## Calculated elastic constant C33, formation energy and maximum zone-centre phonon frequency without LO shift of crystals of space group R-3m

UPET 0.3.1 calculations with PET-OMat-S provided the elastic constant C33, formation energy and maximum zone-centre phonon frequency without LO shift of the 14 crystals of space group R-3m in the table. The mean atomic mass is determined by the formula and requires no calculation.

| crystal | C33 (GPa) | formation energy (eV/atom) | mean atomic mass (u) | max. phonon at Γ, no LO shift (cm⁻¹) |
|---|---|---|---|---|
| W3Mo4 | 486 | 0.39 | 133.6 | 219.24 |
| CoNiTe2 | 93 | 0.06 | 93.2 | 149.10 |
| Ta7Cu6 | 278 | 0.02 | 126.8 | 302.38 |
| HfCdBi2 | 36 | 0.02 | 177.2 | 137.81 |
| MnNiTe2 | 71 | -0.03 | 92.2 | 159.82 |
| AlNi2Cu4Pt | 304 | -0.14 | 74.2 | 311.46 |
| Ti2Al3 | 236 | -0.18 | 35.3 | 318.24 |
| Mn2GaInNi4 | 248 | -0.20 | 66.1 | 238.08 |
| Au3Pd3Sn2 | 100 | -0.26 | 143.4 | 169.91 |
| ScBN2 | 575 | -0.29 | 20.9 | 736.33 |
| AlGaPt | 148 | -0.75 | 97.3 | 272.36 |
| Nb6MoN7 | 301 | -0.79 | 53.7 | 524.12 |
| LiTaN2 | 287 | -0.94 | 54.0 | 739.58 |
| BaSnS2 | 67 | -1.20 | 80.0 | 217.71 |

Where the maximum zone-centre phonon frequency without LO shift is higher, the elastic constant C33 is mostly higher too. Ti2Al3 and W3Mo4 are one exception. Ti2Al3 has the higher maximum zone-centre phonon frequency without LO shift of the two, 318.24 cm⁻¹ compared with 219.24 cm⁻¹, while its elastic constant C33, 236 GPa, is lower than that of W3Mo4, 486 GPa. The maximum zone-centre phonon frequency without LO shift of W3Mo4 (219.24 cm⁻¹) is close to that of BaSnS2 (217.71 cm⁻¹). Their elastic constant C33, however, differs clearly, at 486 GPa and 67 GPa. The mean elastic constant C33 is 388 GPa for the 3 crystals that contain nitrogen and 188 GPa for the rest. The highest and lowest values of the elastic constant C33 are those of ScBN2 (575 GPa) and HfCdBi2 (36 GPa).